## Calculated density of states near the Fermi level and elastic constant C33 for crystals of space group R-3m that contain silicon

This entry collects the density of states near the Fermi level and elastic constant C33 of 7 crystals of space group R-3m that contain silicon. All values come from PBE calculations run in VASP.

| crystal | DOS within 0.2 eV of the Fermi level (states/eV per atom) | C33 (GPa) |
|---|---|---|
| SiSn | 0.233 | 116 |
| Hf2Si | 0.414 | 155 |
| Zr2Si | 0.428 | 141 |
| Ti2Si | 0.536 | 159 |
| TiTaSi2 | 0.615 | 161 |
| ZrMoSi2 | 0.656 | 163 |
| TaMoSi2 | 0.911 | 180 |

There is a broad tendency for the elastic constant C33 to follow the density of states near the Fermi level, so that a higher density of states near the Fermi level mostly comes with a higher elastic constant C33. Not every pair follows it, however. For Zr2Si the density of states near the Fermi level is 0.428 states/eV per atom and for Hf2Si it is 0.414 states/eV per atom, so Zr2Si has the higher density of states near the Fermi level, but its elastic constant C33 of 141 GPa is lower than the 155 GPa found for Hf2Si. Going down the group, the density of states near the Fermi level falls without interruption, as the series Ti2Si 0.536 states/eV per atom, Zr2Si 0.428 states/eV per atom, Hf2Si 0.414 states/eV per atom shows.